Density of states near the Fermi level, volume per atom and Fermi velocity of elemental crystals, calculated values

The table below gives the density of states near the Fermi level, volume per atom and Fermi velocity of 17 elemental crystals, all calculated with PBE+D3(BJ) in CP2K 2026.2.

```
crystal,structure,DOS within 0.2 eV of the Fermi level (states/eV per atom),volume per atom (Å³),mean Fermi velocity (×10⁵ m/s)
Ag,fcc,0.263,16.85,14.266
Si,I4_1/amd,0.342,14.63,12.628
Mg,bcc,0.372,22.41,12.787
Al,fcc,0.395,15.74,14.320
Ge,I4_1/amd,0.400,18.93,13.360
Si,Pm-3m,0.407,15.49,13.227
Na,bcc,0.438,34.81,11.026
Se,Pm-3m,0.481,21.89,16.295
Sn,fcc,0.530,27.36,15.070
Te,Pm-3m,0.531,31.82,16.036
Bi,Pm-3m,0.545,34.25,17.421
Sb,bcc,0.598,26.56,14.652
Ba,bcc,1.073,61.79,3.451
Cs,fcc,1.102,116.48,6.291
Cs,bcc,1.130,116.25,6.298
Ca,fcc,1.198,41.38,4.189
Ca,bcc,1.445,41.75,3.994
```

On the whole, the density of states near the Fermi level is higher where the volume per atom is larger. An exception is Na: its volume per atom is larger than that of Sb (34.81 Å³ against 26.56 Å³), yet its density of states near the Fermi level is lower (0.438 states/eV per atom against 0.598 states/eV per atom). The volume per atom is largest for Cs (fcc) (116.48 Å³) and smallest for Si (I4_1/amd) (14.63 Å³).